### Films with (111) faces: calculated work function, surface energy and mean nearest-neighbour distance

This table summarises the work function, surface energy and mean nearest-neighbour distance of 12 films with (111) faces. Each value comes from a PBEsol calculation run in VASP.

```
crystal     crystal structure    film  work function (eV)  surface energy (J/m²)  mean nearest-neighbour distance (Å)
Rh2P(111)        antifluorite  19.0 Å                4.74                  1.824                                2.365
CoSi2(111)           fluorite   6.2 Å                5.15                  1.667                                2.275
LaB6(111)               Pm-3m   9.5 Å                4.15                  1.779                                1.828
In2Au(111)       antifluorite   3.8 Å                4.15                  0.619                                2.782
MgZr3(111)         Cu3Au type  10.2 Å                4.08                  1.604                                2.999
NiSi2(111)           fluorite  15.6 Å                4.62                  1.215                                2.317
HgPt3(111)         Cu3Au type   6.9 Å                5.27                  1.294                                2.775
Ag3Pt(111)         Cu3Au type   4.6 Å                5.06                  1.239                                2.757
In(111)                   bcc   8.6 Å                3.95                  0.459                                3.159
Ir3Mo(111)         Cu3Au type  11.1 Å                5.44                  2.632                                2.651
LiAl3(111)         Cu3Au type   9.3 Å                4.06                  0.891                                2.803
FeNi3(111)         Cu3Au type   4.0 Å                5.13                  2.350                                2.385
```

- The work function ranges from 3.95 eV for In(111) to 5.44 eV for Ir3Mo(111).
- There is a broad tendency for a higher surface energy to go with a larger work function.
- Compare Rh2P(111) with HgPt3(111): the former has the higher surface energy, at 1.824 J/m² against 1.294 J/m², but its work function of 4.74 eV is smaller than the 5.27 eV of HgPt3(111).